Calculated density of states near the Fermi level and distance to the site's neighbours of point defects in crystals that contain niobium

The table below lists the density of states near the Fermi level and distance to the site's neighbours of 9 point defects in crystals that contain niobium, as calculated with PBEsol in VASP 6.6.1.

| crystal | crystal structure | defect | DOS within 0.4 eV of the Fermi level (states/eV per atom) | mean distance to neighbours (Å) |
|---|---|---|---|---|
| Nb3Sb | Pm-3n | Zr-doped, cell of 32 atoms | 0.808 | 3.0674 |
| Nb3Ga | Pm-3n | 12.5% Al | 1.242 | 2.8664 |
| Nb2Co3Ru3 | P-4m2 | 16.7% Au | 1.000 | 2.6801 |
| TiNbAl3Co3 | R-3m | Ni-doped, cell of 32 atoms | 0.738 | 2.6669 |
| TiNbSi4 | Amm2 | 12.5% Ge | 0.412 | 2.6081 |
| Ti2NbCN2 | Immm | 25% Mo | 0.401 | 2.1734 |
| Ti2NbN3 | I4/mmm | Mo-doped, cell of 30 atoms | 0.426 | 2.1573 |
| Ta2NbVN4 | P3m1 | 25% W | 0.309 | 2.1529 |
| Ti3NbC2 | Imm2 | 16.7% Ta | 0.657 | 2.1352 |

Of the crystals in the table, Nb3Ga with 12.5% Al has the highest density of states near the Fermi level, at 1.242 states/eV per atom, and Ta2NbVN4 with 25% W the lowest density of states near the Fermi level, at 0.309 states/eV per atom. Across the table, crystals with a larger distance to the site's neighbours mostly have a higher density of states near the Fermi level as well, although the link is not strict. One exception is Ti2NbCN2 with 25% Mo compared with Ti3NbC2 with 16.7% Ta. Although the distance to the site's neighbours of Ti2NbCN2 with 25% Mo is larger, at 2.1734 Å against 2.1352 Å, its density of states near the Fermi level of 0.401 states/eV per atom is lower than the 0.657 states/eV per atom of Ti3NbC2 with 16.7% Ta. The 3 crystals that contain nitrogen have a mean density of states near the Fermi level of 0.379 states/eV per atom, while the remaining crystals average 0.809 states/eV per atom.